We start from a table of 14 crystals that contain oxygen. The columns give the density and mean nearest-neighbour distance, which were obtained from MACE-MPA-0+D3(BJ) calculations run in MACE. The mean atomic mass is not a result of the calculations. It follows directly from the chemical formula.

<table>
<tr><th>crystal</th><th>structure</th><th>mean atomic mass (u)</th><th>density (g/cm³)</th><th>mean nearest-neighbour distance (Å)</th></tr>
<tr><td>H5SeC9ClO</td><td>P-1</td><td>14.33</td><td>1.983</td><td>1.2843</td></tr>
<tr><td>Na4IrRuO6</td><td>C2</td><td>40.10</td><td>5.857</td><td>2.1210</td></tr>
<tr><td>Hf2TiSnO8</td><td>I-42m</td><td>54.30</td><td>8.260</td><td>1.9849</td></tr>
<tr><td>HfGe3O8</td><td>C2/m</td><td>43.70</td><td>7.099</td><td>1.9188</td></tr>
<tr><td>KH2ClO</td><td>Cmcm</td><td>18.51</td><td>1.692</td><td>1.5697</td></tr>
<tr><td>BaSrHfTiO6</td><td>P4_2/mmc</td><td>54.73</td><td>6.799</td><td>2.1700</td></tr>
<tr><td>Ge2N2O</td><td>Imm2</td><td>37.85</td><td>4.594</td><td>1.8033</td></tr>
<tr><td>VAg3O4</td><td>I-42m</td><td>54.82</td><td>5.817</td><td>1.9733</td></tr>
<tr><td>Lu2MgO4</td><td>I4/mmm</td><td>62.61</td><td>9.249</td><td>1.9843</td></tr>
<tr><td>LuYAl2O6</td><td>Imm2</td><td>41.38</td><td>6.862</td><td>1.9492</td></tr>
<tr><td>Al3GaO6</td><td>R32</td><td>24.67</td><td>4.614</td><td>1.8695</td></tr>
<tr><td>MgZn5O6</td><td>R3</td><td>37.27</td><td>5.117</td><td>1.9810</td></tr>
<tr><td>Cu7AuO4</td><td>P2/m</td><td>58.82</td><td>7.399</td><td>1.8609</td></tr>
<tr><td>Mg5ZnO6</td><td>C2/m</td><td>23.57</td><td>4.153</td><td>2.1019</td></tr>
</table>

The highest density in the table belongs to Lu2MgO4 (9.249 g/cm³). The lowest belongs to KH2ClO (1.692 g/cm³). Comparing the columns, crystals with a higher density mostly have a higher mean atomic mass as well. Compare HfGe3O8 and VAg3O4. HfGe3O8 has the higher density, 7.099 g/cm³ against 5.817 g/cm³. But its mean atomic mass, 43.70 u, is lower than the 54.82 u of VAg3O4. Although its atoms are heavier, VAg3O4 is the less dense of the two, because they take up more room: 15.650 Å³ per atom against 10.222 Å³ for HfGe3O8. Splitting the table helps here. The 3 crystals that contain hafnium average 7.386 g/cm³ in density, while the rest average 5.212 g/cm³.